Here we have 13 films that contain tin. Their surface energy and ionisation energy were computed with PBE, using VASP 6.6.1.

```
crystal,crystal structure,film,surface energy (J/m²),ionisation energy (eV)
SnPb4S5(11-20),R-3m,6.3 Å,0.466,4.00
ZnSnSb2(110),I-42d,9.0 Å,0.439,4.53
Sn2PbS3(10-10),P-3m1,10.8 Å,0.253,4.65
GeSnTeSe(11-20),R3m,8.5 Å,0.198,4.78
PtSi2SnC2(010),Imm2,9.7 Å,1.336,4.84
TiSnAs2Te2(100),Imm2,3.6 Å,0.318,4.90
BaSn2PbO6(100),I-42m,5.8 Å,0.667,4.91
ZrSnSe4(110),Imma,5.4 Å,0.218,5.64
SnF2(001),P4_12_12,15.0 Å,0.236,5.79
SnSeS(110),Imma,13.5 Å,0.244,5.83
HfSnS4(110),I4_1/a,8.8 Å,0.180,6.00
GeSnO4(100),Pmn2_1,4.6 Å,1.577,6.78
SnO2(100),I4/m,16.2 Å,0.773,7.13
```

The ionisation energy runs from 4.00 eV for SnPb4S5(11-20) up to 7.13 eV for SnO2(100). The surface energy and the ionisation energy appear to vary independently across this table. Taking the 3 crystals that contain oxygen on their own gives a mean ionisation energy of 6.27 eV, against 5.10 eV for the others.